# Crystals that contain lanthanum: Young's modulus and bulk modulus from calculation

This table gathers Young's modulus and bulk modulus for 14 crystals that contain lanthanum. All of them came from PBEsol calculations run in VASP.

```
crystal	structure	Young's modulus (GPa)	bulk modulus (GPa)
LiLa	P4/mmm	30	24.97
LaGa2N3	P-3m1	104	162.73
LaY2AlO6	R3	178	150.21
LaAs	NiAs type	87	66.33
KLaHfO4	P4/nmm	117	96.41
La2Al3Ga3Pd4	P6/mmm	139	115.15
LaHfN2	R-3m	318	200.97
LiLaCdSb2	Pmmm	69	52.83
NaLaSi2O6	P4/mmm	346	227.32
LaZnSi	P6_3/mmc	148	84.30
LaSc2AlO6	R3	228	175.56
LaTeF	P4/nmm	98	75.91
NaLi2LaBi2	P-3m1	70	37.39
La4Se3S	Pm-3m	98	80.91
```

Crystals with a higher bulk modulus mostly had a higher Young's modulus as well. The tendency did not hold for LaGa2N3 and LaZnSi. Although LaGa2N3 had the higher bulk modulus, 162.73 GPa against 84.30 GPa, its Young's modulus was lower (104 GPa against 148 GPa). The Young's modulus ranged from 30 GPa for LiLa to 346 GPa for NaLaSi2O6.